Calculated band gaps of crystals of space group Pmm2 that contain oxygen

This section reports the band gaps of 10 crystals of space group Pmm2 that contain oxygen. The values were calculated with SIESTA, using PBEsol. All structures were relaxed beforehand with LDA, and these geometries were kept for the present calculations. The mean atomic mass in the table is not a calculated result but follows from the chemical formula. Some of these crystals exist only on paper, and calculations of this kind do not indicate whether the others can be made.

```
crystal,mean atomic mass (u),band gap (eV)
Zr3HfO8,48,4.02
Zr3GeO8,40,2.10
ZrHf2TiO8,52,2.35
Zr3NbO8,41,0.00
ZrHf2SiO8,50,1.82
ZrHf2GeO8,54,1.16
ZrHf2NbO8,56,0.00
Zr3SiO8,36,2.87
ZrHf3O8,63,4.32
Zr3TiO8,37,2.73
```

No clear relation between band gap and mean atomic mass is apparent in this table.